**Band gaps for a set of crystals that contain magnesium**

For 7 crystals that contain magnesium, we calculated the band gaps with HSEsol, using VASP 6.6.1. The results are collected in the table. For the structure relaxation, PBEsol was used, which is not the method behind the values shown here. The column with the mean atomic mass was not calculated in the simulations but taken from the formula of each crystal.

```
crystal	mean atomic mass (u)	band gap (eV)
MgZnTe2 (P3m1)	86.2	2.1
Mg4TeSe2S (Pm)	51.9	2.8
MgZn3Cd2O6 (P31m)	45.1	2.1
SrMgHfTiO6 (F-43m)	43.4	3.0
Mg2HfTiO6 (P4/mmm)	37.1	2.5
Mg4ZrN4 (P-43m)	27.2	3.6
Mg4TiN4 (P-43m)	22.3	3.6
```

The band gap and the mean atomic mass tend to move in opposite directions in this table, although not every pair of crystals follows the pattern. Mg4TeSe2S and MgZn3Cd2O6 go against this tendency. The band gap is 2.8 eV for Mg4TeSe2S and 2.1 eV for MgZn3Cd2O6, so it is larger for Mg4TeSe2S, but the mean atomic mass of Mg4TeSe2S is higher: 51.9 u compared with 45.1 u.